# Crystals of four elements, with calculated minimum direct gap, volume per atom and formation energy

This table holds calculated minimum direct gap, volume per atom and formation energy for 13 crystals of four elements. The method was PBE, and the program GPAW. The mean atomic mass in the table is not a result of the calculations. It follows directly from the chemical formula.

| crystal | structure | mean atomic mass (u) | minimum direct gap (eV) | volume per atom (Å³) | formation energy (eV/atom) |
|---|---|---|---|---|---|
| Cs2Sn4Br5Cl5 | Cm | 82.34 | 3.053 | 35.939 | −1.251 |
| TlBiSeS | C2/m | 131.10 | 0.372 | 29.121 | −0.428 |
| MgCd3Se2S2 | P3m1 | 72.95 | 1.044 | 27.030 | −0.798 |
| HfZnTl2S4 | C2/m | 97.61 | 1.356 | 23.704 | −0.868 |
| K2MgZrO4 | F-43m | 32.22 | 1.993 | 22.306 | −2.310 |
| MgZnAl4S8 | F-43m | 32.44 | 2.539 | 18.800 | −1.113 |
| Ba3Ta2CdO9 | P-3m1 | 68.69 | 3.636 | 14.965 | −2.738 |
| BaSrZr2O6 | Amm2 | 50.34 | 3.530 | 14.710 | −3.277 |
| Ba2ScTaO6 | P4/mmm | 59.66 | 1.290 | 14.362 | −3.111 |
| La2LuAlO6 | P4/mmm | 57.58 | 1.369 | 13.325 | −3.094 |
| Mg3Zn3Cd2O8 | P3m1 | 38.87 | 0.680 | 13.325 | −1.733 |
| BaSrLi2H6 | P4/mmm | 24.49 | 1.994 | 12.009 | −0.505 |
| Hf2SiGeO8 | I-4 | 48.81 | 4.562 | 10.342 | −2.774 |

As a tendency, the crystals whose mean atomic mass is higher also show a larger volume per atom. One departure from this concerns La2LuAlO6 and K2MgZrO4. Although the mean atomic mass of La2LuAlO6 is higher, at 57.58 u against 32.22 u, its volume per atom is smaller, at 13.325 Å³ against 22.306 Å³.

Likewise, Ba2ScTaO6 has the higher mean atomic mass when compared with MgZnAl4S8, with 59.66 u against 32.44 u. Its volume per atom is nevertheless smaller: 14.362 Å³ for Ba2ScTaO6 and 18.800 Å³ for MgZnAl4S8. Of the crystals listed, 7 contain oxygen. Their mean volume per atom is 14.762 Å³, while that of the others is 24.434 Å³. Of all entries, Cs2Sn4Br5Cl5 has the largest volume per atom (35.939 Å³) and Hf2SiGeO8 the smallest (10.342 Å³).